**Crystals that contain indium: formation energy, entropy at 298 K, minimum optical phonon frequency and Debye temperature**

Below are 10 crystals that contain indium with their formation energy, entropy at 298 K, minimum optical phonon frequency and Debye temperature. All values were calculated with PET-OMAD-S using UPET.

```
crystal        structure  formation energy (eV/atom)  entropy at 298 K (J/(K·mol of atoms))  min. optical phonon at Γ (cm⁻¹)  elastic Debye temperature (K)
Sc2InN3           I4/mmm                       -1.30                                     19                            133.2                         664.83
Al2InP2N            P3m1                       -0.43                                     22                             69.1                         426.60
AlIn2AsP2          I-4m2                       -0.30                                     31                             53.3                         300.41
InPd3             I4/mmm                       -0.47                                     38                            133.1                         278.61
GaIn2SbAs2         I-4m2                       -0.15                                     40                             39.9                         220.19
AlIn3Sb4           P-43m                       -0.08                                     41                             41.4                         207.84
GaIn3Sb4           P-43m                       -0.08                                     43                             41.4                         200.65
LiIn2AgTe4           I-4                       -0.40                                     44                             38.5                         167.63
AgInTe2            I-42d                       -0.21                                     47                             32.5                         170.12
In2Au       antifluorite                       -0.24                                     48                            115.2                         144.57
```

The Debye temperature and the entropy at 298 K broadly run in opposite directions: crystals with a higher Debye temperature generally have a lower entropy at 298 K. AgInTe2 and LiIn2AgTe4 run against this: AgInTe2 has the higher Debye temperature (170.12 K against 167.63 K), yet its entropy at 298 K is higher, 47 J/(K·mol of atoms) against 44 J/(K·mol of atoms).